Below are 10 crystals of space group P2_1/m. The columns give their minimum direct gap and mean nearest-neighbour distance. These values come from r2SCAN calculations in VASP. The column for mean atomic mass needs no calculation. It follows directly from the formula.

| crystal | minimum direct gap (eV) | mean atomic mass (u) | mean nearest-neighbour distance (Å) |
|---|---|---|---|
| Ag2CO3 | 1.530 | 45.96 | 1.60 |
| KClO3 | 6.009 | 24.51 | 1.75 |
| ZrSi2N4 | 2.303 | 29.06 | 1.78 |
| MgSnO2 | 2.713 | 43.75 | 2.03 |
| CdSnO2 | 1.264 | 65.78 | 2.12 |
| LuYO3 | 5.065 | 62.37 | 2.20 |
| SiGe3 | 0.252 | 61.49 | 2.41 |
| HfTiS4 | 0.901 | 59.10 | 2.48 |
| HfTiSe4 | 0.617 | 90.37 | 2.62 |
| ZrHfSe4 | 1.012 | 97.60 | 2.70 |

The mean atomic mass mostly grows with the mean nearest-neighbour distance. A few crystals may break this pattern. HfTiS4 and CdSnO2 go against this tendency. HfTiS4 has the larger mean nearest-neighbour distance, 2.48 Å against 2.12 Å. Yet its mean atomic mass is lower, 59.10 u against 65.78 u. ZrHfSe4 has the largest mean nearest-neighbour distance in the table, at 2.70 Å. Ag2CO3 has the smallest, at 1.60 Å.